For this exercise we took 18 crystals that contain oxygen and calculated their volume per atom and band gap with r2SCAN, using VASP 6.6.1. The results are in the table. Unlike the other columns, the mean atomic mass needed no calculation. We worked it out from the formula.

| crystal | structure | volume per atom (Å³) | band gap (eV) | mean atomic mass (u) |
|---|---|---|---|---|
| SiSn3O8 | C2 | 12.788 | 2.0 | 42.7 |
| NbO2 | C2/m | 13.525 | 0.0 | 41.6 |
| LaNbSi2O8 | I-4m2 | 11.858 | 2.7 | 34.7 |
| Ba2ZrO4 | I4/mmm | 16.948 | 3.6 | 61.4 |
| Na2PbO2 | C2/c | 19.150 | 2.2 | 57.0 |
| Zn2CdO3 | I4/mmm | 11.080 | 0.5 | 48.5 |
| LiTi2AlO6 | P4/mmm | 10.893 | 1.4 | 22.6 |
| Ba2RuBiO6 | Fm-3m | 15.314 | 0.7 | 68.1 |
| Na2CO3 | P6_3/mcm | 10.662 | 4.9 | 17.7 |
| SiSn3O8 | Immm | 11.014 | 2.3 | 42.7 |
| As2O3 | P4_2/mcm | 12.502 | 0.0 | 39.6 |
| YScO3 | P6_3/mmc | 13.575 | 3.7 | 36.4 |
| WMoS3O | Amm2 | 16.318 | 0.0 | 65.3 |
| TiSi2SnO8 | Pm | 9.485 | 2.0 | 29.2 |
| TiV2WO8 | Pm | 10.494 | 0.0 | 38.5 |
| Ti4C3O | R-3m | 10.154 | 0.0 | 30.4 |
| CoRh2O4 | spinel | 10.988 | 1.0 | 47.0 |
| LaLuAl2O6 | P2_1/c | 12.889 | 3.9 | 46.4 |

Of all the crystals, Na2PbO2 had the largest volume per atom (19.150 Å³), while TiSi2SnO8 had the smallest (9.485 Å³). Next we compared the mean atomic mass with the volume per atom. Crystals with a higher mean atomic mass mostly had a larger volume per atom as well, though not in every case. The trend did not hold for every pair. CoRh2O4 had the higher mean atomic mass (47.0 u against 36.4 u), yet its volume per atom (10.988 Å³) was smaller than that of YScO3 (13.575 Å³). Among the crystals, 4 contain titanium. Their mean volume per atom was 10.256 Å³, while the others had a mean volume per atom of 13.472 Å³.